# Computed maximum atomic spin moment, basal-plane Drude plasma energy and formation energy for crystals that contain platinum

This entry gives the calculated maximum atomic spin moment, basal-plane Drude plasma energy and formation energy for 9 crystals that contain platinum, obtained with PBEsol in VASP.

| crystal | max. spin moment of an atom (μB) | basal-plane Drude plasma energy (eV) | formation energy (eV/atom) |
|---|---|---|---|
| FeCoPt (P3m1) | 2.7 | 6.5 | 0.02 |
| FeNi2Pt (R-3m) | 2.7 | 6.9 | 0.00 |
| Co2PtSi3 (P4/mmm) | 0.4 | 5.0 | -0.42 |
| CoNiPt2 (R3m) | 1.9 | 7.4 | 0.01 |
| AlCoPt2 (R3m) | 1.1 | 5.9 | -0.30 |
| NiPdPt (P3m1) | 0.9 | 7.1 | -0.01 |
| MnNiPt (P3m1) | 3.4 | 6.0 | 0.00 |
| FeCoPt (I4mm) | 2.7 | 6.4 | -0.05 |
| CoCuPt2 (R3m) | 1.8 | 7.1 | 0.01 |

The basal-plane Drude plasma energy ranges from 5.0 eV for Co2PtSi3 to 7.4 eV for CoNiPt2. The basal-plane Drude plasma energy and the formation energy mostly rise together: a higher basal-plane Drude plasma energy usually comes with a higher formation energy. Compared with FeCoPt (P3m1), NiPdPt has a higher basal-plane Drude plasma energy (7.1 eV against 6.5 eV) and still a formation energy that is lower (-0.01 eV/atom against 0.02 eV/atom). Averaged over the 4 crystals that contain nickel, the basal-plane Drude plasma energy is 6.8 eV. The remaining crystals average 6.2 eV.